### Calculated volume per atom and band gap for crystals that contain yttrium

Listed below are 7 crystals that contain yttrium together with their volume per atom and band gap, as obtained from calculations with PBE in the unnamed code.

| crystal | structure | volume per atom (Å³) | band gap (eV) |
|---|---|---|---|
| YAl3Ga2N6 | Cm | 12.18 | 2.304 |
| YAlGa4N6 | Cm | 12.50 | 1.998 |
| YInN2 | I4/mmm | 13.99 | 0.635 |
| YRh3C | Pm-3m | 14.53 | 0.000 |
| Y2Ni2BiSb | R3m | 22.13 | 0.245 |
| Sr3YSi8 | R32 | 22.77 | 0.000 |
| GdYBi2 | R-3m | 32.30 | 0.000 |

As a rule, though not without exceptions, a larger volume per atom is accompanied by a smaller band gap. The trend does not hold for all pairs. The volume per atom of Y2Ni2BiSb is larger than that of YRh3C (22.13 Å³ against 14.53 Å³), but its band gap is larger (0.245 eV against 0.000 eV).

PBE usually gives volumes slightly larger than measured, and so densities slightly too low.